# Crystals of space group P222_1: Young's modulus and mean nearest-neighbour distance

This table holds Young's modulus and mean nearest-neighbour distance of 10 crystals of space group P222_1. Each value is a MACE-MPA-0 result from MACE.

```
crystal     Young's modulus (GPa)  mean nearest-neighbour distance (Å)
BPC2                          264                                1.708
VCrS4                          24                                2.190
GeSnS4                         29                                2.305
ScInCu2S4                      46                                2.377
MgZnCd2S4                      53                                2.443
Li2ScInS4                      39                                2.470
AlGaSbP                        85                                2.474
MgCdGe2As4                     53                                2.522
MgZnCd2Se4                     44                                2.573
AlInAg2Te4                     34                                2.747
```

In this table, mean nearest-neighbour distance and Young's modulus show no clear relation. AlInAg2Te4 has the largest mean nearest-neighbour distance in the table, 2.747 Å. BPC2 has the smallest, 1.708 Å.